We compute the mean nearest-neighbour distance and density of 7 crystals of three elements with rigid-ion Morse, using LAMMPS 22 Jul 2025, and collect the results in the table below. The mean atomic mass column reflects the composition only and is not a result of the calculations.

```json
[
  {"crystal": "Ti3SnO8", "structure": "P3m1", "mean nearest-neighbour distance (Å)": 1.792, "mean atomic mass (u)": 32.5, "density (g/cm³)": 2.194},
  {"crystal": "Ca6SnO8", "structure": "Fm-3m", "mean nearest-neighbour distance (Å)": 2.222, "mean atomic mass (u)": 32.5, "density (g/cm³)": 3.748},
  {"crystal": "Ca5ZnO6", "structure": "P-3m1", "mean nearest-neighbour distance (Å)": 2.331, "mean atomic mass (u)": 30.1, "density (g/cm³)": 3.898},
  {"crystal": "SrCaO2", "structure": "P-3m1", "mean nearest-neighbour distance (Å)": 2.480, "mean atomic mass (u)": 39.9, "density (g/cm³)": 4.321},
  {"crystal": "Ca2ZnO3", "structure": "P-3m1", "mean nearest-neighbour distance (Å)": 2.269, "mean atomic mass (u)": 32.3, "density (g/cm³)": 4.444},
  {"crystal": "Zr3SiO8", "structure": "Immm", "mean nearest-neighbour distance (Å)": 1.956, "mean atomic mass (u)": 35.8, "density (g/cm³)": 5.067},
  {"crystal": "Zr4GeO10", "structure": "I4/mmm", "mean nearest-neighbour distance (Å)": 2.177, "mean atomic mass (u)": 39.8, "density (g/cm³)": 6.200}
]
```

The mean nearest-neighbour distance and the mean atomic mass show no clear relation in this table. With 2.480 Å, SrCaO2 reaches the largest mean nearest-neighbour distance of the set. Ti3SnO8 marks the other end with 1.792 Å.